Net spin moment per atom, density and formation energy across crystals of space group P2/c

For 6 crystals of space group P2/c, the net spin moment per atom, density and formation energy were calculated with r2SCAN. The calculations were run in the unnamed plane-wave code, and the results are collected in the table below. The mean atomic mass is determined by the formula and does not depend on the calculations.

| crystal | net moment per atom (μB) | density (g/cm³) | mean atomic mass (u) | formation energy (eV/atom) |
|---|---|---|---|---|
| CuWO4 | 0.2 | 7.9 | 52 | -1.7809 |
| NiWO4 | 0.3 | 8.0 | 51 | -1.9893 |
| NbNiO4 | 0.2 | 5.8 | 36 | -2.0686 |
| MnWO4 | 0.8 | 7.3 | 50 | -2.3067 |
| NbFeO4 | 0.8 | 5.4 | 35 | -2.3867 |
| NbMnO4 | 0.7 | 5.4 | 35 | -2.5529 |

Where the formation energy is higher, the mean atomic mass is mostly higher too. The tendency does not hold for NbNiO4 and MnWO4: NbNiO4 has the higher formation energy, -2.0686 eV/atom against -2.3067 eV/atom, but a lower mean atomic mass, 36 u against 50 u.